Values of electronic permittivity and band gap are given for 11 crystals that contain zinc. They were obtained from HLE16 calculations run in VASP. The geometries were taken from a prior relaxation with r2SCAN. The mean atomic mass is not a calculated result. It follows from the chemical formula.

| crystal | mean atomic mass (u) | electronic relative permittivity | band gap (eV) |
|---|---|---|---|
| Mg3ZnS4 (P-43m) | 33.32 | 3.50 | 4.469 |
| Mg3ZnSe4 (P-43m) | 56.77 | 3.98 | 3.472 |
| Sr2ZnWO6 (I4/m) | 52.05 | 4.10 | 3.159 |
| Ba2ZnWO6 (Fm-3m) | 61.99 | 4.26 | 3.021 |
| Ca2ZnWO6 (I4/m) | 42.54 | 4.26 | 3.169 |
| Zn3CdSeS3 (P3m1) | 60.46 | 4.55 | 2.789 |
| Mg3ZnTe4 (P-43m) | 81.09 | 4.75 | 2.833 |
| Zn3HgSeS3 (P3m1) | 71.49 | 5.06 | 2.072 |
| ZnSe (zinc blende) | 72.18 | 5.12 | 2.620 |
| ZnTe (zinc blende) | 96.49 | 6.37 | 2.119 |
| ZnGeP2 (I-42d) | 49.99 | 9.02 | 1.824 |

No crystal in the table exceeds ZnGeP2 in electronic permittivity (9.02), and none falls below Mg3ZnS4 (3.50). The table shows a broad inverse relation between band gap and electronic permittivity: a larger band gap usually accompanies a lower electronic permittivity. Counter to this, Ca2ZnWO6 combines a larger band gap than Sr2ZnWO6 (3.169 eV against 3.159 eV) with a higher electronic permittivity (4.26 against 4.10). Down the group, the electronic permittivity increases at each step: Mg3ZnS4 3.50, Mg3ZnSe4 3.98, Mg3ZnTe4 4.75.